Table of band gap and lattice parameter a for crystals of space group P6_3/mmc that contain oxygen

The values of band gap and lattice parameter a in this table are calculated, not measured. They come from PBEsol runs in the unnamed plane-wave code for 6 crystals of space group P6_3/mmc that contain oxygen.

```
crystal	band gap (eV)	a (Å)
NiAgO2	0.00	2.902
KCrO2	1.04	3.050
LiNbO2	1.66	2.892
Li2O2	2.20	3.123
CuScO2	2.33	3.203
LuAlO3	3.41	3.366
```

The band gap ranges from 0.00 eV for NiAgO2 to 3.41 eV for LuAlO3. In this table, the band gap tends to be larger where the lattice parameter a is larger. Compare NiAgO2 with LiNbO2. The lattice parameter a of NiAgO2 is larger, at 2.902 Å versus 2.892 Å. Its band gap, at 0.00 eV versus 1.66 eV, is smaller all the same. NiAgO2 and LiNbO2 match closely in lattice parameter a (2.902 Å, 2.892 Å). Their band gap values of 0.00 eV and 1.66 eV do not.